Values of band gap and mean nearest-neighbour distance for a set of films with (11-20) faces

Below are the band gap and mean nearest-neighbour distance of 11 films with (11-20) faces. None of these numbers comes from experiment. They were all calculated in the unnamed code at the PBEsol level.

| crystal | crystal structure | film | band gap (eV) | mean nearest-neighbour distance (Å) |
|---|---|---|---|---|
| ZrHf5(11-20) | P-6m2 | 9.5 Å | 0.000 | 2.996 |
| Pb5Te3Se2(11-20) | R-3m | 8.9 Å | 0.840 | 2.947 |
| WSi2(11-20) | P6_222 | 7.6 Å | 0.000 | 2.520 |
| Ga2In3As3P2(11-20) | R3m | 8.2 Å | 1.099 | 2.463 |
| CoNiPtSi3(11-20) | R3m | 3.7 Å | 0.000 | 2.234 |
| ZrHfCN(11-20) | R3m | 6.5 Å | 0.000 | 2.132 |
| TaNbC2(11-20) | P-6m2 | 3.7 Å | 0.000 | 2.084 |
| AlBiO3(11-20) | R3c | 10.7 Å | 2.197 | 1.940 |
| KBrO3(11-20) | R3m | 14.8 Å | 3.882 | 1.893 |
| ScZnAlO4(11-20) | R3m | 6.4 Å | 3.158 | 1.880 |
| CuScO2(11-20) | R-3m | 4.8 Å | 2.081 | 1.862 |

The mean nearest-neighbour distance and the band gap tend to move in opposite directions in this table. A crystal with a larger mean nearest-neighbour distance will most often have a smaller band gap. A few may break the pattern. Here is a case that breaks the rule. Pb5Te3Se2(11-20) has a mean nearest-neighbour distance of 2.947 Å, CoNiPtSi3(11-20) one of 2.234 Å. So the mean nearest-neighbour distance is larger for Pb5Te3Se2(11-20). Its band gap is 0.840 eV, though, and that is larger than 0.000 eV for CoNiPtSi3(11-20). Another exception is Ga2In3As3P2(11-20) compared with TaNbC2(11-20). The mean nearest-neighbour distance of Ga2In3As3P2(11-20) is larger (2.463 Å vs. 2.084 Å). Its band gap, however, is larger (1.099 eV vs. 0.000 eV). Which crystal has the largest mean nearest-neighbour distance? It is ZrHf5(11-20), at 2.996 Å. The smallest belongs to CuScO2(11-20), at 1.862 Å. Take KBrO3(11-20) and CuScO2(11-20). By mean nearest-neighbour distance they are almost twins, at 1.893 Å and 1.862 Å. By band gap they differ clearly, at 3.882 eV and 2.081 eV.